Computed maximum shift of a host atom, outward shift of the neighbours and density of states near the Fermi level in boron vacancies

This table gives calculated values of the maximum shift of a host atom, outward shift of the neighbours and density of states near the Fermi level for 7 boron vacancies. The calculations used PBE as implemented in Quantum ESPRESSO.

```
crystal,crystal structure,defect,max. shift of a host atom (Å),mean outward shift of neighbours (Å),DOS within 0.4 eV of the Fermi level (states/eV per atom)
B13C2,R-3m,"B vacancy (next to 2 C), cell of 29 atoms",0.1,0.1,0.14
Mo3B2,P4/mbm,"B vacancy, cell of 29 atoms",0.0,0.0,0.53
YB2,P6/mmm,"B vacancy, cell of 23 atoms",0.3,0.3,0.33
Ta3B2,P4/mbm,"B vacancy, cell of 29 atoms",0.1,0.1,0.37
Fe2Co21B6,Fm-3m,"B vacancy, cell of 28 atoms",0.1,0.0,1.10
Co23B6,Fm-3m,"B vacancy, cell of 28 atoms",0.1,0.0,1.12
Ti3NbB4,Pm,"B vacancy (site 1 of 4), −2.4% biaxial strain in the (010) plane, cell of 31 atoms",0.2,0.2,0.52
```

Crystals with a larger outward shift of the neighbours tend to have a lower density of states near the Fermi level. The B vacancy in Ti3NbB4 and the B vacancy in B13C2 go against this tendency. The outward shift of the neighbours of the B vacancy in Ti3NbB4 is larger (0.2 Å against 0.1 Å), while its density of states near the Fermi level is higher: 0.52 states/eV per atom against 0.14 states/eV per atom. Among these crystals, the density of states near the Fermi level is highest for the B vacancy in Co23B6 and lowest for the B vacancy in B13C2, at 1.12 states/eV per atom and 0.14 states/eV per atom respectively.